Computed shear modulus and volume per atom of selected crystals that contain germanium

Listed below are the shear modulus and volume per atom of 15 crystals that contain germanium. All values were calculated at the MACE-MPA-0 level, with MACE 0.3.16 used throughout. Calculations of this kind do not establish that every crystal listed can be made. Some of them exist only on paper.

\begin{tabular}{lrr}
\hline
crystal & shear modulus (GPa) & volume per atom (Å³) \\
\hline
Co3WSi3Ge (R3) & 89.5 & 12.207 \\
Co8Si7Ge (Cm) & 82.9 & 11.831 \\
HfTaSiGe (Pm) & 80.4 & 16.655 \\
YMn6Ge5Sn (P-6m2) & 77.7 & 15.255 \\
YMn2Ge2C (P4/mmm) & 72.9 & 14.239 \\
Mg3ZnGe4O12 (C2) & 61.1 & 11.409 \\
Co2Ni2SiGe (P-6m2) & 60.6 & 11.221 \\
Si5GeSn2C2 (Cm) & 37.8 & 18.791 \\
Na4SiGeO6 (Cm) & 30.7 & 13.916 \\
Si5GeSn2 (Cmm2) & 30.2 & 24.185 \\
SiGe4Sn3C2 (Cm) & 28.5 & 20.878 \\
NiPd2MoGe2 (P-4m2) & 26.0 & 15.036 \\
Ba3GeTe4 (Pm-3m) & 16.6 & 40.694 \\
GaAuGeTe2Se2 (C2) & 13.9 & 28.927 \\
NaAgGeS3 (P2\_1) & 9.7 & 24.622 \\
\hline
\end{tabular}

A tendency is observed for the shear modulus to be lower where the volume per atom is larger. HfTaSiGe goes against this: its volume per atom is larger than that of Co2Ni2SiGe (16.655 Å³ against 11.221 Å³), yet its shear modulus is higher (80.4 GPa against 60.6 GPa). The largest volume per atom in the table is found for Ba3GeTe4 (40.694 Å³), and the smallest for Co2Ni2SiGe (11.221 Å³). The volume per atom of YMn6Ge5Sn, 15.255 Å³, is close to that of NiPd2MoGe2, 15.036 Å³. The shear modulus, however, is 77.7 GPa for YMn6Ge5Sn and 26.0 GPa for NiPd2MoGe2. The 3 crystals that contain cobalt have a mean volume per atom of 11.753 Å³, while the mean for the others is 20.384 Å³.